**Calculated elastic constant C44, Young's modulus and band gap of crystals of space group Fm-3m**

This table gives 15 crystals of space group Fm-3m and their elastic constant C44, Young's modulus and band gap. All values come from LDA calculations run in SIESTA 5.4.2.

| crystal | C44 (GPa) | Young's modulus (GPa) | band gap (eV) |
|---|---|---|---|
| K2InAgCl6 | 2.83 | 22 | 0.6 |
| TiSnBr6 | 1.41 | 24 | 1.3 |
| TiSnCl6 | 1.30 | 28 | 1.5 |
| Na3Bi | 25.38 | 29 | 0.0 |
| TiSnH6 | 1.35 | 38 | 0.0 |
| TiSnF6 | 1.33 | 44 | 2.7 |
| Li3In | 34.85 | 51 | 0.0 |
| Cs2CdPbF6 | 12.93 | 62 | 3.6 |
| Li3Bi | 48.44 | 64 | 0.4 |
| Li3As | 66.37 | 93 | 1.2 |
| AlCu3 | 156.86 | 151 | 0.0 |
| Sr2CaMoO6 | 32.91 | 152 | 2.0 |
| Ba2CaMoO6 | 62.84 | 195 | 2.0 |
| Ba2TiPbO6 | 89.94 | 240 | 1.4 |
| Sr2VAlO6 | 148.80 | 323 | 1.3 |

In this table, the Young's modulus and the band gap show no clear relation. The band gap decreases steadily along the series TiSnF6 2.7 eV, TiSnCl6 1.5 eV, TiSnBr6 1.3 eV.